The densities of states near the Fermi level of crystals that contain chlorine

We computed the densities of states near the Fermi level of 6 crystals that contain chlorine at the LDA level in FLEUR MaX-R8.1, and the table gathers the values. The geometries used throughout were relaxed beforehand with r2SCAN, a different method from the one used for the properties. The mean atomic mass is not produced by the calculations but is fixed by the formula.

```
crystal           structure  DOS within 0.2 eV of the Fermi level (states/eV per atom)  mean atomic mass (u)
CsGaCl3    cubic perovskite                                                      0.180                 61.80
TaClF3     cubic perovskite                                                      0.354                 54.68
K2PbClF6              Fm-3m                                                      0.830                 43.48
Rb2PbClF6             Fm-3m                                                      0.856                 52.76
Cs2PbClF6             Fm-3m                                                      0.915                 62.25
K2WCl6                Fm-3m                                                      1.086                 52.75
```

In this table, the mean atomic mass shows no clear dependence on the density of states near the Fermi level. Going down the group in the series K2PbClF6 0.830 states/eV per atom, Rb2PbClF6 0.856 states/eV per atom, Cs2PbClF6 0.915 states/eV per atom, the density of states near the Fermi level rises at every step.

K2WCl6 has the highest density of states near the Fermi level in the table, at 1.086 states/eV per atom, and CsGaCl3 has the lowest density of states near the Fermi level, at 0.180 states/eV per atom. Averaged over the 3 crystals that contain lead, the density of states near the Fermi level is 0.867 states/eV per atom. For the remaining crystals it is 0.540 states/eV per atom.